### Computed effective electron mass and band gap of crystals that contain tin

I calculated the effective electron mass and band gap of 14 crystals that contain tin with LDA in CP2K 2026.2. The results are in the table. The structures used here were relaxed beforehand with PBE. Unlike the other columns, the mean atomic mass follows directly from the formula. LDA usually gives band gaps smaller than the measured values. The calculations do not establish that all of these crystals can be made. A few of them exist only on paper.

```
crystal      structure  electron mass (mₑ)  mean atomic mass (u)  band gap (eV)
Si3GeSn2N8          Pm               0.344                 36.17          1.935
Tl2SnPbICl5       Pmmm               0.204                103.88          0.899
Ge2Sn2Te3S          Cm               0.352                 99.69          0.463
ZnSnO3             R32               0.155                 46.42          0.785
ZnSnO3            C2/m               0.127                 46.42          0.374
MgSnBi2O6           Cm               0.694                 65.70          2.336
Ge2SnN4           Imma               0.126                 45.71          0.567
Si3SnO8           C2/m               0.352                 27.58          2.830
K2SnPbICl5        Pmmm               0.210                 70.83          0.922
TiSnPb2O6         Pmm2               0.762                 67.70          1.719
SnSiO4            Immm               0.258                 35.13          1.670
Si2GeSn3N8          Pm               0.255                 42.64          1.205
TiSnPb2O6         Amm2               0.416                 67.70          1.865
SiGeSn2O8         Immm               0.201                 38.84          0.943
```

In most cases, the crystal with the larger effective electron mass also has the larger band gap. Not every pair follows the tendency. Ge2Sn2Te3S has a larger effective electron mass than SiGeSn2O8 (0.352 mₑ against 0.201 mₑ), yet its band gap of 0.463 eV is smaller than the 0.943 eV of SiGeSn2O8.